# Table of volumes per atom for crystals of space group Pnnm

Below you'll find 14 crystals of space group Pnnm with their volumes per atom. These are calculated values. The method was PBEsol, run in VASP. The mean atomic mass is not a result of the calculations. It follows from the formula.

```
crystal  volume per atom (Å³)  mean atomic mass (u)
PbS2                    27.31                    90
RuSb2                   21.00                   115
NiSb2                   20.64                   101
WS2                     16.35                    83
MoS2                    15.92                    53
FeAs2                   14.71                    69
Al2O3                   13.62                    20
CdO2                    13.17                    48
FeS2                    13.01                    40
SnO2                    12.20                    50
ZnF2                    11.64                    34
MgH2                    10.02                     9
CrN2                     8.35                    27
FeB4                     7.04                    20
```

PbS2 has the largest volume per atom in the table, at 27.31 Å³. FeB4 has the smallest, at 7.04 Å³. Crystals with a higher mean atomic mass mostly have a larger volume per atom as well. It is a tendency, not a strict rule. SnO2 and Al2O3 go against this. SnO2 has the higher mean atomic mass, 50 u against 20 u. Yet its volume per atom is smaller, 12.20 Å³ against 13.62 Å³. 4 crystals in the table contain sulfur. Their mean volume per atom is 18.15 Å³, against 13.24 Å³ for the others.